## Crystals that contain gallium and their calculated band gaps

In a series of VASP calculations with r2SCAN, the band gaps were determined for 10 crystals that contain gallium, and the table summarizes the outcome. The geometries entering the calculations had been obtained earlier by relaxation with PBEsol. Unlike the other columns, the mean atomic mass was not calculated but derived from the formula of each crystal.

```
crystal     structure  mean atomic mass (u)  band gap (eV)
YAlGa2N4        P-42m                    39           1.94
GaFe2AgTe4       Fmm2                   100           0.00
GaFe3           Fm-3m                    59           0.00
Al2GaAs3         Imm2                    58           1.80
Sr2Al5Ga3          P2                    52           0.00
GaAu6Sb          Pmm2                   172           0.00
MgAlGaO4          R3m                    26           3.65
Sc2AlGa3N6       P3m1                    34           1.84
AlGa3InSb5         Pm                    96           0.28
GaInTl2Se4       P2/m                   114           0.00
```

Crystals with a higher mean atomic mass tend to have a smaller band gap, although the trend is not strict. Not all crystals follow the trend, as AlGa3InSb5 and Sr2Al5Ga3 show. The mean atomic mass is higher for AlGa3InSb5 (96 u versus 52 u), but the band gap of AlGa3InSb5, 0.28 eV, is larger than that of Sr2Al5Ga3, 0.00 eV. A close match in mean atomic mass between GaFe3 and Al2GaAs3, 59 u compared with 58 u, does not carry over to the band gap, which is 0.00 eV for the former and 1.80 eV for the latter.